The table below lists the gap between filled and empty levels, defect formation energy and maximum atomic spin moment of 12 hydrogen interstitials in crystals that contain oxygen, all calculated with PBE in VASP.

| crystal | crystal structure | defect | gap between filled and empty levels (eV) | defect formation energy (eV) | max. spin moment of an atom (μB) |
|---|---|---|---|---|---|
| TiSi3O8 | C2/m | H interstitial, cell of 37 atoms | 0.0 | 0.9 | 0.3 |
| TiO2 | P3_121 | H interstitial, cell of 28 atoms | 0.0 | 1.1 | 0.2 |
| LiCoO2 | R-3m | H interstitial, +2% biaxial strain in the (0001) plane, cell of 29 atoms | 0.4 | 1.3 | 2.5 |
| LaCuTeO | P4/nmm | H interstitial, cell of 33 atoms | 0.2 | 1.3 | 0.1 |
| CaWO4 | I4_1/a | H interstitial, cell of 25 atoms | 0.5 | 1.9 | 0.7 |
| Y2O3 | R-3c | H interstitial, cell of 31 atoms | 1.2 | 2.4 | 0.2 |
| Ba2TiO4 | I4/mmm | H interstitial, cell of 36 atoms | 0.8 | 2.4 | 0.2 |
| SiO2 | P4_12_12 | H interstitial, cell of 25 atoms | 3.8 | 2.5 | 0.4 |
| Mg2PbS3O12 | P6_3/m | H interstitial, cell of 37 atoms | 3.2 | 2.6 | 0.4 |
| ZnAl2O4 | spinel | H interstitial, cell of 29 atoms | 0.6 | 2.9 | 0.3 |
| Al2O3 | R-3c | H interstitial, cell of 41 atoms | 1.9 | 3.6 | 0.3 |
| MgO | rock salt | H interstitial, cell of 33 atoms | 1.0 | 3.8 | 0.3 |

For the 3 crystals that contain titanium, the gap between filled and empty levels averages 0.3 eV, whereas the remaining crystals have a mean of 1.4 eV. As a rule, though not without exceptions, a higher defect formation energy goes together with a larger gap between filled and empty levels in this table. A case that runs against it is the H interstitial in MgO, whose defect formation energy of 3.8 eV exceeds the 2.5 eV of the H interstitial in SiO2, while its gap between filled and empty levels of 1.0 eV is smaller than the value for the H interstitial in SiO2, 3.8 eV.

In what follows the defects are neutral, and the energies assume that atoms are exchanged with the pure elements.